### Outward shift of the neighbours, defect formation energy and maximum shift of a host atom of point defects in crystals that contain zirconium

The values in the table are computed ones: the outward shift of the neighbours, defect formation energy and maximum shift of a host atom of 9 point defects in crystals that contain zirconium, from PET-OMat-S runs in UPET.

```
crystal	crystal structure	defect	mean outward shift of neighbours (Å)	defect formation energy (eV)	max. shift of a host atom (Å)
Zr3CN	R3c	C-on-N antisite, cell of 30 atoms	0.017	2.029	0.021
ZrCuSiAs	P4/nmm	Cu-on-Si antisite, cell of 32 atoms	-0.001	1.051	0.056
ZrHfC2	P4/nmm	C vacancy (next to 5 Hf and 1 Zr), cell of 31 atoms	0.077	1.359	0.081
Zr4AlGaC2	P-6m2	Al-on-Ga antisite, cell of 32 atoms	0.007	0.288	0.092
Zr2Hf2N3	R3m	Hf vacancy (3-fold site), cell of 27 atoms	0.048	2.585	0.102
SrZrN2	R-3m	Sr vacancy, cell of 27 atoms	0.095	3.765	0.108
ZrHf2TiSi4	Pm	Si vacancy (site 1 of 4), cell of 31 atoms	-0.015	2.366	0.110
ZrNbN2	P-6m2	Nb vacancy, cell of 35 atoms	0.105	2.616	0.119
ZrHfO4	P-4m2	Hf vacancy, cell of 23 atoms	0.173	16.346	0.199
```

Most crystals with a higher defect formation energy also show a larger outward shift of the neighbours, but this holds as a tendency rather than a rule. An example that breaks the trend is the Si vacancy in ZrHf2TiSi4, which has a higher defect formation energy than the C vacancy in ZrHfC2 (2.366 eV and 1.359 eV) but an outward shift of the neighbours that is smaller (−0.015 Å and 0.077 Å). The largest outward shift of the neighbours belongs to the Hf vacancy in ZrHfO4 (0.173 Å), the smallest outward shift of the neighbours to the Si vacancy in ZrHf2TiSi4 (−0.015 Å). The defects are neutral, and their energies refer to atoms exchanged with the pure elements.